Minimum direct gap, formation energy and volume per atom, calculated with rev-vdW-DF2 in VASP, for 9 crystals that contain selenium. Values are below.

| crystal | structure | minimum direct gap (eV) | formation energy (eV/atom) | volume per atom (Å³) |
|---|---|---|---|---|
| WMo2Se6 | Cm | 1.4 | -0.638 | 20.533 |
| ZrHfSe4 | P-3m1 | 1.0 | -1.357 | 24.987 |
| W4Te3Se5 | Cm | 1.0 | -0.349 | 22.530 |
| Sc2TeSe2 | R3m | 1.0 | -1.521 | 25.443 |
| Sn3Se5S | P31m | 0.8 | -0.367 | 25.741 |
| TiPtSe2S2 | Cm | 0.6 | -0.825 | 20.181 |
| Ge2Pb2TeSe3 | Pm | 0.6 | -0.307 | 28.634 |
| HgPbSeS | P3m1 | 0.4 | -0.244 | 32.756 |
| GaIn3Se4 | P3m1 | 0.2 | -0.486 | 28.747 |

Minimum direct gap and volume per atom tend to move in opposite directions here. There are exceptions. One case that does not fit: Sc2TeSe2 against TiPtSe2S2. The minimum direct gap of Sc2TeSe2 is larger (1.0 eV against 0.6 eV). Its volume per atom is larger (25.443 Å³ against 20.181 Å³). Minimum direct gap runs from 0.2 eV for GaIn3Se4 up to 1.4 eV for WMo2Se6.